# Crystals that contain germanium, calculated minimum direct gaps

Values of minimum direct gaps for 20 crystals that contain germanium follow. They were calculated with GLLB-SC in GPAW. All calculations used structures relaxed earlier with PBE. The mean atomic mass column comes from the formula alone.

```
crystal             mean atomic mass (u)  minimum direct gap (eV)
Si5GeN8 (R-3m)                     23.22                    4.298
Al2CdGeO6 (R3)                     33.50                    4.729
Ge5Te3SeS (Cm)                     85.70                    1.088
Hf3Ge3N8 (R3)                      61.82                    2.449
HfGeO4 (I4_1/a)                    52.52                    6.675
Zr2SiGeO8 (I-4)                    34.26                    7.065
HfSi4GeN8 (I-4)                    33.97                    3.982
SiGe (Pnma)                        50.36                    0.561
Si2GeO6 (C222)                     24.98                    7.845
Si3Ge3N8 (R3)                      29.59                    4.600
Ge2TeSe (R-3m)                     87.96                    0.629
Si2GeO6 (C2)                       24.98                    8.004
HfSi2GeO8 (Pmmm)                   36.27                    3.906
Tl2CdGeTe4 (I-42m)                138.03                    1.034
Ge2SiN4 (Imma)                     32.77                    3.953
ScNbGe2O6 (Amm2)                   37.91                    4.841
Ge2TeS (Cm)                        76.23                    1.194
GeO2 (Pbcn)                        34.88                    3.265
ZrZn4Si2GeN8 (P1)                  37.10                    4.159
Ge2SnN4 (P2_1/m)                   45.71                    2.109
```

At 8.004 eV, the minimum direct gap of Si2GeO6 (C2) is the largest minimum direct gap in the table. At 0.561 eV, that of SiGe is the smallest minimum direct gap. Where the minimum direct gap is larger, the mean atomic mass is mostly lower. Compared with Ge2SiN4, HfGeO4 has the larger minimum direct gap (6.675 eV against 3.953 eV), yet its mean atomic mass of 52.52 u is higher than the 32.77 u of Ge2SiN4. The mean minimum direct gap is 0.986 eV among the 4 crystals that contain tellurium and 4.528 eV among the others.